This table holds calculated values of the change in volume per atom and substitution energy for 19 point defects in crystals that contain silicon. The calculations were done in GPAW at the PBEsol level.

```
crystal     crystal structure                                                               defect  change in volume (%)  substitution energy (eV)
CoSi2                    R-3m    Au-doped, −1% biaxial strain in the (111) plane, cell of 24 atoms                  2.45                       2.3
ZrSiS                  P4/nmm                                           Sb-doped, cell of 24 atoms                  2.36                       1.4
Si4Ge3C                  Amm2                                           Sb-doped, cell of 32 atoms                  1.56                       0.7
Si3Sn2C5                  R3m                                           Ga-doped, cell of 30 atoms                  1.17                       1.7
SiGe                       Cm  Bi-doped, −1% biaxial strain in the (10-10) plane, cell of 54 atoms                  0.87                       1.5
SiC               zinc blende                                            B-doped, cell of 54 atoms                  0.82                       2.3
LaCeFe2Si2               P4mm                                           Sr-doped, cell of 24 atoms                  0.80                       1.1
NbSi2                  I4/mmm                                           Al-doped, cell of 27 atoms                  0.74                       0.8
TaSi2                  P6_222                                           Ge-doped, cell of 27 atoms                  0.57                       0.5
SiGe7                    Cmm2    Al-doped, −1% biaxial strain in the (110) plane, cell of 32 atoms                  0.25                       0.3
Si3Ge                      R3                                           As-doped, cell of 24 atoms                  0.10                       0.4
SiGe2Sn                   R3m                                           Sc-doped, cell of 32 atoms                 −0.59                       0.5
Si4GeSn                  P3m1                                           Mg-doped, cell of 36 atoms                 −0.61                       1.0
SiGe3                   P-6m2                                            P-doped, cell of 32 atoms                 −0.66                       0.2
W2MoSi6                  C222                                           Mn-doped, cell of 36 atoms                 −0.80                       1.0
Li2Si                    R-3m                                           Zn-doped, cell of 24 atoms                 −2.22                       0.4
SiSn                     P3m1                                            P-doped, cell of 24 atoms                 −2.30                      −0.1
Si5Ge7                   P3m1                                            B-doped, cell of 36 atoms                 −2.54                       0.8
Si4GeC3                 P-43m                                            B-doped, cell of 32 atoms                 −3.78                      −2.0
```

There is a general tendency for the change in volume per atom to be larger in crystals whose substitution energy is higher. An exception appears with B-doped Si5Ge7 and Al-doped SiGe7. The change in volume per atom of B-doped Si5Ge7 is smaller (−2.54 %, against 0.25 % for Al-doped SiGe7), even though B-doped Si5Ge7 has the higher substitution energy (0.8 eV, against 0.3 eV). Likewise, Mn-doped W2MoSi6 and Ge-doped TaSi2 do not follow the tendency. With 1.0 eV, the substitution energy of Mn-doped W2MoSi6 is higher than the 0.5 eV of Ge-doped TaSi2, but its change in volume per atom of −0.80 % is smaller than the 0.57 % found for Ge-doped TaSi2. The largest change in volume per atom in the table belongs to Au-doped CoSi2 (2.45 %). The smallest change in volume per atom belongs to B-doped Si4GeC3 (−3.78 %).